# Calculated mean nearest-neighbour distances for crystals of space group P2/m

Calculations with rVV10 in the unnamed plane-wave code gave the mean nearest-neighbour distances listed here. The table holds 14 crystals of space group P2/m. The mean atomic mass is not a calculated result. It follows from the formula.

| crystal | mean atomic mass (u) | mean nearest-neighbour distance (Å) |
|---|---|---|
| GeSnI4 | 116 | 3.10 |
| VSnTe4 | 113 | 2.79 |
| TiCoTe4 | 103 | 2.66 |
| Ge2TeSe | 88 | 2.66 |
| ZrSeS | 67 | 2.63 |
| HfPdSe4 | 100 | 2.62 |
| ZrHfS4 | 66 | 2.57 |
| NbSnS4 | 57 | 2.53 |
| Pt3SnSe4S4 | 96 | 2.52 |
| TiSnS4 | 49 | 2.50 |
| TaNbS4 | 67 | 2.50 |
| PtWSe2S2 | 100 | 2.50 |
| TiNb3O8 | 38 | 2.02 |
| Ti3NbO8 | 30 | 1.99 |

GeSnI4 has the largest mean nearest-neighbour distance, at 3.10 Å. Ti3NbO8 has the smallest, at 1.99 Å. Mean nearest-neighbour distance and mean atomic mass tend to go together. Where the mean nearest-neighbour distance is larger, the mean atomic mass is usually higher too.

The tendency does not hold for ZrSeS and PtWSe2S2. The mean nearest-neighbour distance is 2.63 Å for ZrSeS and 2.50 Å for PtWSe2S2. The mean atomic mass is 67 u for ZrSeS and 100 u for PtWSe2S2, so lower for ZrSeS. Compare also Ge2TeSe with HfPdSe4. The mean nearest-neighbour distance is larger for Ge2TeSe (2.66 Å) than for HfPdSe4 (2.62 Å). The mean atomic mass of Ge2TeSe (88 u) is nevertheless lower than that of HfPdSe4 (100 u). Compare TiCoTe4 and ZrSeS. The mean nearest-neighbour distance is almost equal (2.66 Å, 2.63 Å). The mean atomic mass is not (103 u, 67 u).